## Crystals that contain tin, with calculated density and mean nearest-neighbour distance

The data cover 13 crystals that contain tin. Their density and mean nearest-neighbour distance were computed in VASP at the LDA level. The mean atomic mass was taken from the formula, not from the calculations.

\begin{tabular}{lrrrr}
\hline
crystal & structure & density (g/cm³) & mean nearest-neighbour distance (Å) & mean atomic mass (u) \\
\hline
Be2SiSnN4 & Ama2 & 4.9 & 1.770 & 27.61 \\
Si5Sn & Imm2 & 3.3 & 2.373 & 43.19 \\
MgGeSn2N4 & I-4 & 5.8 & 1.987 & 48.80 \\
Sc4CdSnC2 & P-6m2 & 5.2 & 2.472 & 54.37 \\
Si2GeSn & Cm & 4.4 & 2.423 & 61.88 \\
Sn3Se2S4 & P-3m1 & 5.2 & 2.610 & 71.37 \\
Mn2Co4SnSb & R-3m & 9.7 & 2.521 & 73.26 \\
CdCu2SnSe4 & I-42m & 6.0 & 2.426 & 84.26 \\
Ni5CuSn6 & P-3m1 & 9.0 & 2.523 & 89.11 \\
RuSn2 & I4/mcm & 9.9 & 2.758 & 112.83 \\
GeSn2Te3 & P-3m1 & 6.7 & 3.035 & 115.47 \\
BaSn5 & P6/mmm & 6.7 & 3.252 & 121.81 \\
ZnPtSn2 & P-3m1 & 10.2 & 2.642 & 124.47 \\
\hline
\end{tabular}

A larger mean nearest-neighbour distance tends to go with a higher mean atomic mass. The rule does not hold for every pair. Against the trend, the mean atomic mass of Sn3Se2S4 is lower than that of CdCu2SnSe4, at 71.37 u against 84.26 u. This holds although the mean nearest-neighbour distance of Sn3Se2S4 is larger, at 2.610 Å against 2.426 Å.

Sn3Se2S4 and ZnPtSn2 agree closely in mean nearest-neighbour distance, with 2.610 Å and 2.642 Å. They differ clearly in mean atomic mass, with 71.37 u and 124.47 u. The largest mean nearest-neighbour distance in the table belongs to BaSn5, at 3.252 Å. The smallest belongs to Be2SiSnN4, at 1.770 Å.

With LDA, volumes are usually a little too small. This makes the densities a little too high.